## Table of minimum direct gap, density and mean nearest-neighbour distance for crystals that contain silicon

This table collects calculated minimum direct gap, density and mean nearest-neighbour distance for 12 crystals that contain silicon. The method throughout is r2SCAN, and the program is VASP 6.6.1. The mean atomic mass needs no calculation of this kind, since it is fixed by the formula of each crystal.

| crystal | minimum direct gap (eV) | density (g/cm³) | mean atomic mass (u) | mean nearest-neighbour distance (Å) |
|---|---|---|---|---|
| Si2GeSn (Pmm2) | 0.54 | 4.26 | 62 | 2.456 |
| SiGe4Sn (P2_1) | 0.24 | 5.04 | 73 | 2.447 |
| SiGe3 (R-3m) | 0.77 | 4.61 | 61 | 2.413 |
| Si4Ge (R3m) | 1.61 | 2.98 | 37 | 2.362 |
| Cd4Si3GeN8 (P1) | 2.30 | 6.11 | 45 | 1.881 |
| HfIn4Si2GeO14 (Cm) | 3.15 | 5.76 | 45 | 1.793 |
| SnSiO4 (Pnc2) | 3.37 | 5.94 | 35 | 1.777 |
| ZrSiO4 (P-3m1) | 4.33 | 2.26 | 31 | 1.744 |
| Hf2Si2SO7 (Cm) | 4.24 | 6.40 | 46 | 1.741 |
| SiGeO4 (Pc) | 5.05 | 2.96 | 27 | 1.658 |
| Si2PN3 (P2_1) | 2.75 | 3.30 | 22 | 1.648 |
| Si2GeO6 (C222) | 5.42 | 2.86 | 25 | 1.623 |

Among these crystals the mean nearest-neighbour distance is largest for Si2GeSn and smallest for Si2GeO6, with values of 2.456 Å and 1.623 Å. Broadly, the minimum direct gap moves against the mean nearest-neighbour distance: a larger mean nearest-neighbour distance mostly goes with a smaller minimum direct gap. One exception is ZrSiO4. Its mean nearest-neighbour distance is larger than that of Si2PN3 (1.744 Å against 1.648 Å), yet its minimum direct gap is larger (4.33 eV against 2.75 eV). The mean nearest-neighbour distance hardly differs between Si2PN3 and Si2GeO6, at 1.648 Å and 1.623 Å. Their minimum direct gaps, 2.75 eV and 5.42 eV, differ clearly.